Crystals of three elements: mean nearest-neighbour distance, minimum optical phonon frequency and formation energy

Calculations with PBE in CP2K 2026.2 gave the mean nearest-neighbour distance, minimum optical phonon frequency and formation energy of 10 crystals of three elements. The table shows the results. Unlike the other columns, the mean atomic mass is not computed. It is fixed by the formula.

| crystal | structure | mean nearest-neighbour distance (Å) | mean atomic mass (u) | min. optical phonon at Γ (cm⁻¹) | formation energy (eV/atom) |
|---|---|---|---|---|---|
| GaAlN2 | R3m | 1.920 | 31.18 | 185.9 | −0.956 |
| HfZnO3 | R3c | 2.007 | 58.37 | 63.1 | −2.675 |
| PdIrGe | P4/nmm | 2.457 | 123.76 | 32.1 | −0.189 |
| LiAuSe | P4/mmm | 2.538 | 94.29 | −82.9 | −0.381 |
| LiAl2Ir | Heusler | 2.615 | 63.28 | 199.2 | −0.686 |
| Y2ZnSe4 | spinel | 2.632 | 79.87 | 48.0 | −1.539 |
| Ca2IN | R-3m | 2.712 | 55.27 | 76.4 | −1.223 |
| CdPbTe2 | P3m1 | 2.950 | 143.70 | 13.7 | −0.326 |
| Pb2SeS | Pmm2 | 2.970 | 131.36 | −36.9 | −0.552 |
| Ba2SeI2 | Ibam | 3.288 | 121.49 | −29.7 | −1.942 |

In most cases, a higher minimum optical phonon frequency comes with a lower mean atomic mass. CdPbTe2 and LiAuSe break the pattern. The minimum optical phonon frequency is 13.7 cm⁻¹ for CdPbTe2 and −82.9 cm⁻¹ for LiAuSe. The mean atomic mass is 143.70 u for CdPbTe2 and 94.29 u for LiAuSe, so that of CdPbTe2 is higher. LiAl2Ir has the highest minimum optical phonon frequency in the table, 199.2 cm⁻¹. LiAuSe has the lowest, −82.9 cm⁻¹. Negative values in the phonon table mark imaginary frequencies. Where they occur, the structure is not stable in this form.